Maximum atomic spin moment and density of states near the Fermi level of crystals that contain palladium

Collected here are 14 crystals that contain palladium together with their maximum atomic spin moment and density of states near the Fermi level, as calculated in SIESTA with AM05. The geometries were taken from an earlier relaxation with PBEsol, a method different from the one used here.

| crystal | max. spin moment of an atom (μB) | DOS within 0.2 eV of the Fermi level (states/eV per atom) |
|---|---|---|
| Mn2PdPt (Pmmm) | 3.813 | 0.47 |
| AlFeCu3Pd3 (P-4m2) | 3.081 | 0.61 |
| Fe2PdPt (Pmmm) | 2.866 | 0.65 |
| AlFeNi3Pd3 (P-4m2) | 3.048 | 0.77 |
| Fe3Pd4Pt (Pmmm) | 3.089 | 0.81 |
| Fe3CoNiPd (Amm2) | 2.716 | 0.86 |
| CoPd (P3m1) | 1.914 | 0.93 |
| ZnCo3Au3Pd (P4mm) | 1.799 | 1.09 |
| Co5Pd (P4/mmm) | 1.692 | 1.13 |
| MnPd2Pt2Ru3 (Pmmm) | 1.933 | 1.20 |
| ZnCo3Ni3Pd (P4mm) | 1.683 | 1.21 |
| FeCoPd (P3m1) | 2.692 | 1.21 |
| MnCo2Ni4Pd (Pmm2) | 2.509 | 1.57 |
| Ni5Pd3 (Pm) | 0.757 | 1.98 |

Crystals with a higher density of states near the Fermi level tend to have a smaller maximum atomic spin moment. MnCo2Ni4Pd and Co5Pd provide a counterexample. The density of states near the Fermi level of MnCo2Ni4Pd is higher (1.57 states/eV per atom against 1.13 states/eV per atom), but the maximum atomic spin moment of MnCo2Ni4Pd is larger (2.509 μB against 1.692 μB).